# Ionisation energy, electron affinity and band gap of films with (11-20) faces that contain fluorine

The table below lists the ionisation energy, electron affinity and band gap of 12 films with (11-20) faces that contain fluorine. All values were calculated with PBEsol in GPAW.

```
crystal          crystal structure                     film  ionisation energy (eV)  electron affinity (eV)  band gap (eV)
Na4H2ClF(11-20)                  –    7 Å, F at the surface                   3.970                    1.05            2.9
Ca2SF2(11-20)                    –  10 Å, Ca at the surface                   4.629                    1.54            3.1
NaTlF2(11-20)                 R-3m                    7.0 Å                   5.372                    2.28            3.1
SrCdF4(11-20)                 R-3m                    7.9 Å                   6.698                    2.68            4.0
CaCdF4(11-20)                 R-3m                    5.7 Å                   6.723                    2.89            3.8
CsRbTiF6(11-20)               P3m1                    6.0 Å                   7.592                    2.54            5.1
SrClF(11-20)              P6_3/mmc                    4.1 Å                   7.593                    1.95            5.6
KYF4(11-20)                   R-3m                    4.0 Å                   7.855                    1.17            6.7
Cs2SnF6(11-20)               P-3m1                    9.4 Å                   8.046                    2.83            5.2
CsBiHF5(11-20)                   –    8 Å, H at the surface                   8.223                    4.36            3.9
CsBiF6(11-20)                  R-3                   12.0 Å                   9.555                    6.31            3.2
KAsF6(11-20)                   R-3                    7.4 Å                   9.615                    4.30            5.3
```

There is a general tendency for the ionisation energy and the electron affinity to rise together, so a higher ionisation energy usually comes with a larger electron affinity. KYF4(11-20) and SrCdF4(11-20) go against this tendency. KYF4(11-20) has the higher ionisation energy of the two (7.855 eV against 6.698 eV), but its electron affinity (1.17 eV) is smaller than that of SrCdF4(11-20) (2.68 eV). A mean electron affinity of 4.01 eV is found for the 4 crystals that contain caesium, while the other crystals have a mean of 2.23 eV.